### Crystals that contain aluminium: mean nearest-neighbour distance, density and formation energy

We start from a table of 10 crystals that contain aluminium. For each one it gives the mean nearest-neighbour distance, density and formation energy, as calculated with r2SCAN+SOC in the unnamed plane-wave code.

```
crystal     structure  mean nearest-neighbour distance (Å)  density (g/cm³)  formation energy (eV/atom)
AlPt3          I4/mcm                                 2.61           17.275                      -0.697
Hf2AlSi2         Immm                                 2.55            8.827                      -0.675
AlIn3Se4        Pm-3m                                 2.89            5.906                      -0.472
TaAlMoC        P6_3mc                                 2.29            9.535                      -0.402
Al2InSbAs2       P3m1                                 2.55            4.568                      -0.386
TiTaVAl5       P4/mmm                                 2.73            5.563                      -0.360
NbAl           P4/mmm                                 2.83            5.950                      -0.346
Al5Ir            Pmmm                                 2.66            6.079                      -0.327
Y3Mg2Al         P-3m1                                 3.21            3.644                      -0.259
Al5Ag            Pmmm                                 2.83            4.144                       0.020
```

If we order the crystals by formation energy, the density mostly falls along the list. Check Al5Ir and Al2InSbAs2 for yourself. Al5Ir has the higher formation energy (-0.327 eV/atom, against -0.386 eV/atom for Al2InSbAs2), yet its density (6.079 g/cm³) is higher than that of Al2InSbAs2 (4.568 g/cm³). In this set, no crystal has a formation energy above that of Al5Ag (0.020 eV/atom), and none has one below that of AlPt3 (-0.697 eV/atom).

Calculations of this kind do not tell us whether all of these crystals can be made. Some of them exist only on paper.